### Volume per atom and Young's modulus of crystals of three elements

This section reports calculated values of the volume per atom and Young's modulus for 12 crystals of three elements. All calculations were carried out in UPET at the PET-MAD-S 1.6 level.

| crystal | volume per atom (Å³) | Young's modulus (GPa) |
|---|---|---|
| TaNb3C4 (Pmm2) | 11.6 | 444.07 |
| Al2CoRu (P4/mmm) | 12.4 | 327.55 |
| Ti2WGe6 (C222) | 15.4 | 228.50 |
| Sc5GaN6 (Cm) | 13.0 | 171.28 |
| Al6P5N (P31m) | 18.5 | 140.92 |
| La2CF (R-3m) | 19.8 | 117.55 |
| Sr3CaS4 (Pm-3m) | 26.6 | 88.87 |
| Al3Sb2As (I-4m2) | 27.2 | 80.34 |
| Zr2Se3S (P2_1) | 23.2 | 78.05 |
| GaCuTe2 (I4_1/amd) | 22.7 | 75.84 |
| Na6ICl5 (Cmmm) | 24.1 | 36.43 |
| K8Sb5P (Cm) | 38.2 | 24.85 |

The volume per atom and the Young's modulus show a broad tendency to run in opposite directions. Crystals with a larger volume per atom mostly have a lower Young's modulus. A counterexample is provided by Sr3CaS4 and GaCuTe2. The former has the larger volume per atom, 26.6 Å³ as opposed to 22.7 Å³, but the higher Young's modulus, 88.87 GPa as opposed to 75.84 GPa.